### Crystals of space group Immm and their Fermi velocity and mean nearest-neighbour distance

Each row of the table is one of 12 crystals of space group Immm. The columns give the Fermi velocity and mean nearest-neighbour distance. These are results of r2SCAN calculations in the unnamed plane-wave code.

| crystal | mean Fermi velocity (×10⁵ m/s) | mean nearest-neighbour distance (Å) |
|---|---|---|
| Au2Pt | 8.450 | 2.85 |
| AuPd2 | 3.009 | 2.81 |
| WMo3 | 7.384 | 2.73 |
| TiMo3 | 5.070 | 2.69 |
| IrRu2 | 6.060 | 2.68 |
| Rh2Ru | 5.182 | 2.65 |
| NbCu2 | 4.775 | 2.61 |
| TaCu2 | 5.638 | 2.59 |
| NiRh2 | 2.802 | 2.58 |
| NiCu2 | 4.870 | 2.49 |
| LiGe | 6.543 | 2.45 |
| LiSi | 6.779 | 2.39 |

The Fermi velocity does not tell us much about the mean nearest-neighbour distance here. The mean nearest-neighbour distance ranges from 2.39 Å for LiSi to 2.85 Å for Au2Pt.